## Table of formation energy and volume per atom for crystals of space group C2/m

We calculated the formation energy and volume per atom of 9 crystals of space group C2/m with rev-vdW-DF2, using CP2K 2026.2, and list them in the following table. The mean atomic mass is not a calculated result but follows from the chemical formula.

| crystal | formation energy (eV/atom) | mean atomic mass (u) | volume per atom (Å³) |
|---|---|---|---|
| Ta2PdS6 | −1.069 | 73 | 19.173 |
| HfPtSe4 | −0.810 | 115 | 23.714 |
| ZrPtSe4 | −0.787 | 100 | 23.884 |
| TiPtSe4 | −0.689 | 93 | 22.192 |
| TiSnSe4 | −0.667 | 80 | 24.724 |
| Hf2TaW2C5 | −0.619 | 97 | 11.143 |
| LiCu3Ru2S6 | −0.381 | 49 | 18.820 |
| As2S3 | −0.244 | 49 | 21.290 |
| SiGe4SnN8 | −0.116 | 39 | 10.650 |

In most cases, the higher the formation energy, the lower the mean atomic mass. Hf2TaW2C5 runs against this trend: its formation energy is higher than that of Ta2PdS6 (−0.619 eV/atom against −1.069 eV/atom), yet its mean atomic mass is higher (97 u against 73 u). Along TiPtSe4 −0.689 eV/atom, ZrPtSe4 −0.787 eV/atom, HfPtSe4 −0.810 eV/atom, where one element moves down its group, each step brings a drop in formation energy.